We calculate the volume per atom and formation energy of 9 crystals that contain silicon with LDA in VASP 6.6.1, and the following table reports the results. The column of mean atomic masses follows from the formulas and owes nothing to the calculations.

| crystal | structure | volume per atom (Å³) | formation energy (eV/atom) | mean atomic mass (u) |
|---|---|---|---|---|
| V4MoSi3 | I4/mcm | 12.841 | -0.56 | 48 |
| ZrTiSi2 | Pmc2_1 | 15.740 | -0.90 | 49 |
| LaCuSi | P6_3/mmc | 20.262 | -0.60 | 77 |
| SiO2 | P6_222 | 13.633 | -3.14 | 20 |
| Ba3NbGa3Si2O14 | P321 | 13.833 | -2.99 | 43 |
| Zr5Si3 | P6_3/mcm | 18.469 | -0.88 | 68 |
| Li4Si3GeO10 | P1 | 11.269 | -2.76 | 19 |
| Zr3Co3Si2Ge | P-6 | 14.274 | -0.85 | 64 |
| GaSi | I-4m2 | 16.201 | 0.21 | 49 |

The table shows a general tendency for the mean atomic mass to rise as the volume per atom rises. Compare GaSi with Zr3Co3Si2Ge. The volume per atom of GaSi is larger (16.201 Å³ against 14.274 Å³), while its mean atomic mass is lower (49 u against 64 u).